## A table of work function and maximum atomic spin moment for films that contain cobalt

The table lists work function and maximum atomic spin moment for 12 films that contain cobalt. All values were obtained from LDA calculations in SIESTA. Prior to these calculations, the geometries were relaxed using PBEsol.

| crystal | crystal structure | film | work function (eV) | max. spin moment of an atom (μB) |
|---|---|---|---|---|
| AlCo(11-20) | WC type | 5.4 Å | 4.170 | 0.87 |
| Co2NiMo2(110) | I4/mmm | 3.7 Å | 4.442 | 1.30 |
| MnFe2Co2(010) | Imm2 | 3.5 Å | 4.582 | 3.32 |
| MnCoSi(010) | Pnma | 5.4 Å | 4.701 | 3.33 |
| Al2CoAg(110) | P4/mmm | 8.1 Å | 4.743 | 0.00 |
| Co2Ni2Cu(10-11) | R-3m | 8.5 Å | 4.756 | 1.78 |
| Al13Co6Ni3Pt2Ir6(110) | – | 8 Å, Pt at the surface | 4.854 | 1.06 |
| Co2B(101) | I4/mcm | 4.8 Å | 4.893 | 1.10 |
| Co3RhRu2(100) | – | 9 Å, Rh at the surface | 4.903 | 1.35 |
| CoNiRh2(001) | – | 8 Å, Ni at the surface | 4.965 | 1.68 |
| CoNiSi2(110) | Pmm2 | 6.5 Å | 4.971 | 0.00 |
| Co3IrRu2(100) | – | 9 Å, Ir at the surface | 5.171 | 1.34 |

With a work function of 4.743 eV, Al2CoAg(110) is close to Co2Ni2Cu(10-11) (4.756 eV). Their maximum atomic spin moments, however, are 0.00 μB and 1.78 μB. The tabulated values show no consistent link between work function and maximum atomic spin moment. On average, maximum atomic spin moment is 0.64 μB for the 3 crystals that contain aluminium and 1.69 μB for the rest.